Calculated net spin moment per atom and degree of spin polarisation near the Fermi level for crystals of space group Amm2

Here are 9 crystals of space group Amm2 with their net spin moment per atom and degree of spin polarisation near the Fermi level. The values come from PBEsol calculations run in SIESTA. The crystal structures were relaxed with PBE beforehand. Mean atomic mass is listed for reference. It follows from the formula.

```
crystal     net moment per atom (μB)  mean atomic mass (u)  degree of spin polarisation (%)
TiCrMo2B4                       0.07                    42                                8
HfTiFe2H2                       0.09                    57                               15
TaCr2CN2                        0.10                    54                               29
NaLaRu2O6                       0.11                    46                                6
Mg2ZnCuO4                       0.12                    30                               88
KScRu2O6                        0.15                    38                               17
Cd3NiS4                         0.23                    66                               55
MnFeNi3Pd3                      1.21                    76                               50
MnFeCoPd                        2.19                    69                               62
```

On the whole, degree of spin polarisation near the Fermi level goes up with net spin moment per atom: where the net spin moment per atom is larger, the degree of spin polarisation near the Fermi level tends to be higher too. This does not hold for MnFeNi3Pd3 and Mg2ZnCuO4, though: the net spin moment per atom of MnFeNi3Pd3 is larger (1.21 μB compared with 0.12 μB), yet its degree of spin polarisation near the Fermi level is lower than that of Mg2ZnCuO4 (50 % compared with 88 %).